**Point defects in crystals that contain oxygen and their change in volume per atom, distance to the site's neighbours and maximum gap near the Fermi level**

PBE calculations performed in VASP provide the change in volume per atom, distance to the site's neighbours and maximum gap near the Fermi level of the 7 point defects in crystals that contain oxygen collected here.

| crystal | crystal structure | defect | change in volume (%) | mean distance to neighbours (Å) | max. gap near the Fermi level (eV) |
|---|---|---|---|---|---|
| MgSiO3 | R32 | Sn-doped, cell of 40 atoms | 3.73 | 2.063 | 3.861 |
| Al2O3 | R-3c | F-doped, cell of 40 atoms | 2.64 | 2.096 | 5.300 |
| LiScBi2O7 | C2 | 7.14% N | 1.15 | 2.214 | 0.497 |
| MgAlGaO4 | R3m | 6.25% N | 1.03 | 2.010 | 1.920 |
| Li2PdO2 | Immm | 10% N | 0.86 | 2.057 | 0.454 |
| ZnGa2O4 | spinel | N-doped, cell of 28 atoms | 0.39 | 2.007 | 1.623 |
| Cu2O | Cmme | 12.5% N, +2.4% biaxial strain in the (110) plane | -0.73 | 1.824 | 0.380 |

A larger change in volume per atom is, for most entries, accompanied by a larger distance to the site's neighbours. Compared with LiScBi2O7 with 7.14% N, Sn-doped MgSiO3 combines a larger change in volume per atom (3.73 % versus 1.15 %) with a smaller distance to the site's neighbours (2.063 Å versus 2.214 Å), contrary to the tendency stated above. The largest change in volume per atom in the table belongs to Sn-doped MgSiO3 (3.73 %), the smallest change in volume per atom to Cu2O with 12.5% N (-0.73 %).